### Worked example on crystals of space group F-43m: minimum optical phonon frequency, maximum zone-centre phonon frequency without LO shift and formation energy

The table below listed the minimum optical phonon frequency, maximum zone-centre phonon frequency without LO shift and formation energy of 9 crystals of space group F-43m, all calculated with PBEsol in Quantum ESPRESSO.

```
crystal     min. optical phonon at Γ (cm⁻¹)  max. phonon at Γ, no LO shift (cm⁻¹)  formation energy (eV/atom)
TaW2Mo                                172.1                                230.84                      -0.115
ZrAl2Ru                               160.3                                342.09                      -0.512
TiAl2Ru                               188.1                                379.82                      -0.558
BaTeO4                               -199.9                                799.89                      -1.301
KSrZrNbO6                            -117.4                                870.64                      -3.006
CaSeO4                               -248.6                                889.82                      -1.265
SrLiZrNbO6                           -207.9                                900.04                      -2.927
KCaZrTaO6                            -183.6                                906.20                      -3.009
Si5GeN8                               282.9                                960.88                      -1.028
```

- As a rule, though not without exceptions, the crystals with the higher formation energy were those with the lower maximum zone-centre phonon frequency without LO shift.
- One exception was Si5GeN8. Its formation energy of -1.028 eV/atom was higher than the -3.006 eV/atom of KSrZrNbO6, but its maximum zone-centre phonon frequency without LO shift of 960.88 cm⁻¹ was higher than the 870.64 cm⁻¹ of KSrZrNbO6.
- Taking only the 5 crystals that contain oxygen, we obtained a mean formation energy of -2.302 eV/atom, compared with -0.553 eV/atom for all others.

Some phonon frequencies in the table were given with a minus sign. By convention this marked them as imaginary, and an imaginary frequency showed that the structure was not stable in this form.